We ran PBEsol calculations in the unnamed plane-wave code for 6 crystals that contain antimony. The table shows the resulting net spin moment per atom and volume per atom.

```
crystal    structure  net moment per atom (μB)  volume per atom (Å³)
NaFe4Sb12       Im-3                       0.2                 21.97
V2AgSb3        P-4m2                       0.3                 19.09
Sr4RuSbO8       C2/m                       0.0                 14.05
VNiSbO6           Cc                       0.2                 13.58
CrSbO3          P4mm                       0.6                 11.57
FeSbO4          Cmmm                       0.0                 11.11
```

The volume per atom is largest for NaFe4Sb12 (21.97 Å³) and smallest for FeSbO4 (11.11 Å³). In this table, net spin moment per atom and volume per atom show no clear relation.